I ran PET-OMat-S calculations in UPET 0.3.1 for 10 crystals of space group P4/mmm that contain copper, and the table gives the resulting minimum optical phonon frequency and elastic constant C44.

| crystal | min. optical phonon at Γ (cm⁻¹) | C44 (GPa) |
|---|---|---|
| MgCuPI | −111 | 22.23 |
| Al3Cu2Pt | 80 | 76.11 |
| CdCuO2 | −63 | 31.63 |
| Ti5Al4Cu | 80 | 99.20 |
| Ni7CuC2 | 44 | 37.08 |
| MgCuPCl | 64 | 40.12 |
| Ti3AlCu2 | 108 | 77.47 |
| Ta2CuRu | 39 | 72.20 |
| MgCuPBr | 51 | 30.00 |
| Ta2CoCu | 92 | 90.87 |

MgCuPI shows the lowest minimum optical phonon frequency (−111 cm⁻¹), and Ti3AlCu2 the highest (108 cm⁻¹). There is a general tendency for the elastic constant C44 to be higher in crystals whose minimum optical phonon frequency is higher, with some departures. An exception is Ti3AlCu2: its minimum optical phonon frequency (108 cm⁻¹) is higher than that of Ti5Al4Cu (80 cm⁻¹), yet its elastic constant C44 (77.47 GPa) is lower than that of Ti5Al4Cu (99.20 GPa). A comparison of MgCuPBr with Ta2CuRu also runs against the trend. With 51 cm⁻¹ against 39 cm⁻¹, MgCuPBr has the higher minimum optical phonon frequency, but its elastic constant C44 of 30.00 GPa is lower than that of Ta2CuRu, which is 72.20 GPa.

In the table above, negative phonon frequencies denote imaginary frequencies. An imaginary frequency indicates that the structure is not stable in this form.